# Crystals that contain oxygen: calculated minimum optical phonon frequency and formation energy

For 6 crystals that contain oxygen, the minimum optical phonon frequency and formation energy were calculated with optB88-vdW, using SIESTA 5.4.2, and are summarised in the table.

\begin{tabular}{lrrr}
\hline
crystal & structure & min. optical phonon at Γ (cm⁻¹) & formation energy (eV/atom) \\
\hline
Sr2ScNbO6 & Fm-3m & -146 & -3.5351 \\
Ba2ZrPbO6 & Fm-3m & -102 & -2.9421 \\
Li2MoGeO6 & R-3 & -90 & -2.1252 \\
NbAlPb2O6 & Fm-3m & 41 & -2.5735 \\
Rb2Sn2O5 & P4/mmm & 82 & -1.6302 \\
RuO2 & rutile & 162 & -1.3693 \\
\hline
\end{tabular}

The formation energy is highest for RuO2, with −1.3693 eV/atom, and lowest for Sr2ScNbO6, with −3.5351 eV/atom. A higher formation energy mostly goes with a higher minimum optical phonon frequency. One departure from this is found for Li2MoGeO6 compared with NbAlPb2O6. The formation energy is higher for Li2MoGeO6 (−2.1252 eV/atom against −2.5735 eV/atom), but the minimum optical phonon frequency is lower (−90 cm⁻¹ against 41 cm⁻¹).

A negative value in the phonon frequency table is to be read as an imaginary frequency. It shows that the structure cannot be regarded as stable in this form.